Calculated basal-plane Drude plasma energy, c-axis product of resistivity and mean free path and maximum zone-centre phonon frequency without LO shift of crystals that contain gold

Calculations with PBE in VASP have now been completed for 8 crystals that contain gold, and the table presents the resulting basal-plane Drude plasma energy, c-axis product of resistivity and mean free path and maximum zone-centre phonon frequency without LO shift.

```json
[
  {"crystal": "CdAg2Au", "structure": "P3m1", "basal-plane Drude plasma energy (eV)": 7.838, "c-axis product of resistivity and mean free path (×10⁻¹⁶ Ω m²)": 10.98, "max. phonon at Γ, no LO shift (cm⁻¹)": 153},
  {"crystal": "LaAu2Si2", "structure": "I4/mmm", "basal-plane Drude plasma energy (eV)": 4.724, "c-axis product of resistivity and mean free path (×10⁻¹⁶ Ω m²)": 15.43, "max. phonon at Γ, no LO shift (cm⁻¹)": 409},
  {"crystal": "NiAuSnBi", "structure": "P3m1", "basal-plane Drude plasma energy (eV)": 6.409, "c-axis product of resistivity and mean free path (×10⁻¹⁶ Ω m²)": 15.82, "max. phonon at Γ, no LO shift (cm⁻¹)": 182},
  {"crystal": "LaAl3Au", "structure": "I4mm", "basal-plane Drude plasma energy (eV)": 4.120, "c-axis product of resistivity and mean free path (×10⁻¹⁶ Ω m²)": 23.52, "max. phonon at Γ, no LO shift (cm⁻¹)": 334},
  {"crystal": "MnAu2", "structure": "I4/mmm", "basal-plane Drude plasma energy (eV)": 6.460, "c-axis product of resistivity and mean free path (×10⁻¹⁶ Ω m²)": 13.00, "max. phonon at Γ, no LO shift (cm⁻¹)": 174},
  {"crystal": "Ag2AuSn", "structure": "P3m1", "basal-plane Drude plasma energy (eV)": 8.531, "c-axis product of resistivity and mean free path (×10⁻¹⁶ Ω m²)": 12.74, "max. phonon at Γ, no LO shift (cm⁻¹)": 145},
  {"crystal": "InCuAuSn", "structure": "P3m1", "basal-plane Drude plasma energy (eV)": 7.627, "c-axis product of resistivity and mean free path (×10⁻¹⁶ Ω m²)": 12.08, "max. phonon at Γ, no LO shift (cm⁻¹)": 192},
  {"crystal": "AgAuSn2", "structure": "P-3m1", "basal-plane Drude plasma energy (eV)": 7.474, "c-axis product of resistivity and mean free path (×10⁻¹⁶ Ω m²)": 14.63, "max. phonon at Γ, no LO shift (cm⁻¹)": 155}
]
```

Of the crystals in the table, LaAu2Si2 has the highest maximum zone-centre phonon frequency without LO shift, at 409 cm⁻¹, and Ag2AuSn the lowest, at 145 cm⁻¹. The table shows a tendency for the maximum zone-centre phonon frequency without LO shift to decrease as the basal-plane Drude plasma energy increases, though not without exceptions. This does not hold for InCuAuSn and MnAu2. The basal-plane Drude plasma energy is 7.627 eV for InCuAuSn and 6.460 eV for MnAu2, while the maximum zone-centre phonon frequency without LO shift is 192 cm⁻¹ and 174 cm⁻¹, so the maximum zone-centre phonon frequency without LO shift of InCuAuSn is higher. Averaged over the 3 crystals that contain silver, the maximum zone-centre phonon frequency without LO shift is 151 cm⁻¹. For the remaining crystals the mean is 258 cm⁻¹.